## Elastic constant C13 and electron–phonon coupling constant of crystals of space group P4/mmm

For 9 crystals of space group P4/mmm, I computed the elastic constant C13 and electron–phonon coupling constant with the unnamed code at the r2SCAN level, and the results are collected in the following table.

<table>
<tr><th>crystal</th><th>C13 (GPa)</th><th>electron–phonon coupling λ</th></tr>
<tr><td>Al2CuRh</td><td>143</td><td>0.41</td></tr>
<tr><td>TiAlW2</td><td>117</td><td>0.39</td></tr>
<tr><td>Ti2AlRu</td><td>141</td><td>0.51</td></tr>
<tr><td>TiGa</td><td>91</td><td>0.34</td></tr>
<tr><td>TiTaRu2</td><td>199</td><td>0.76</td></tr>
<tr><td>TaAlIr2</td><td>187</td><td>0.71</td></tr>
<tr><td>ScTiN2</td><td>122</td><td>0.55</td></tr>
<tr><td>TiTaAl2</td><td>93</td><td>0.35</td></tr>
<tr><td>ZrHfC2</td><td>109</td><td>0.18</td></tr>
</table>

TiTaRu2 has the largest electron–phonon coupling constant in the table, at 0.76, while ZrHfC2 has the smallest, at 0.18. Where one crystal has a higher elastic constant C13 than another, its electron–phonon coupling constant is in most cases larger too.

Compared with ScTiN2, Al2CuRh has a higher elastic constant C13, 143 GPa against 122 GPa. Its electron–phonon coupling constant, however, is smaller: 0.41 for Al2CuRh and 0.55 for ScTiN2. Of the crystals in the table, 3 contain tantalum. Their mean electron–phonon coupling constant is 0.61, compared with 0.40 for the remaining ones.